## Results for films that contain sulfur: electron affinity and mean nearest-neighbour distance

The table gives electron affinity and mean nearest-neighbour distance of 8 films that contain sulfur. These are calculated values, obtained with r2SCAN+D4 in the unnamed plane-wave code.

```
crystal	crystal structure	film	electron affinity (eV)	mean nearest-neighbour distance (Å)
AgGaS2(110)	I-42d	6.0 Å	3.8	2.2802
Ga4CdBi4S(010)	R3m	6.6 Å	4.1	2.6237
CdS(10-10)	wurtzite	7.1 Å	4.2	2.4602
Zn2Cd2SeS3(11-20)	R3m	10.0 Å	4.0	2.3838
In2S3(10-10)	R-3c	3.8 Å	4.3	2.4700
KAuS(100)	Cmcm	6.3 Å	2.2	2.5988
CaCu2S2(11-20)	P-3m1	11.5 Å	2.4	2.3873
Ag2S3(100)	Fdd2	9.0 Å	4.6	2.2453
```

The mean nearest-neighbour distance ranges from 2.2453 Å for Ag2S3(100) to 2.6237 Å for Ga4CdBi4S(010). In this table the electron affinity and the mean nearest-neighbour distance show no clear relation.